# Results for crystals of three elements: mean nearest-neighbour distance, minimum optical phonon frequency, maximum zone-centre phonon frequency without LO shift and minimum direct gap

Here are 8 crystals of three elements with their mean nearest-neighbour distance, minimum optical phonon frequency, maximum zone-centre phonon frequency without LO shift and minimum direct gap, calculated with PBEsol using VASP 6.6.1.

| crystal | mean nearest-neighbour distance (Å) | min. optical phonon at Γ (cm⁻¹) | max. phonon at Γ, no LO shift (cm⁻¹) | minimum direct gap (eV) |
|---|---|---|---|---|
| Cs2TeCl6 (Fm-3m) | 2.80 | 44 | 278.57 | 2.79 |
| Na3Ag3As2 (R-3m) | 2.76 | 52 | 261.28 | 0.43 |
| Cd4HgSe5 (I-4) | 2.64 | 35 | 190.95 | 0.16 |
| NaCuS (P4/nmm) | 2.55 | 89 | 268.59 | 0.35 |
| AlIn3P4 (I-42m) | 2.44 | 71 | 413.72 | 1.16 |
| Hg2IF (I4mm) | 2.37 | -39 | 392.30 | 2.60 |
| Al5GaP6 (P-4m2) | 2.37 | 77 | 478.38 | 1.44 |
| Mg3ZnO4 (P-6m2) | 2.01 | 150 | 572.71 | 2.66 |

In terms of mean nearest-neighbour distance, the range runs from 2.01 Å for Mg3ZnO4 up to 2.80 Å for Cs2TeCl6. Where the maximum zone-centre phonon frequency without LO shift is higher, the mean nearest-neighbour distance tends to be smaller. Against this, Cs2TeCl6 has a higher maximum zone-centre phonon frequency without LO shift than Cd4HgSe5 (278.57 cm⁻¹ against 190.95 cm⁻¹), while its mean nearest-neighbour distance is larger: 2.80 Å against 2.64 Å. The table lists phonon frequencies, with imaginary ones written as negative numbers. A negative value therefore tells us the structure is unstable in this form.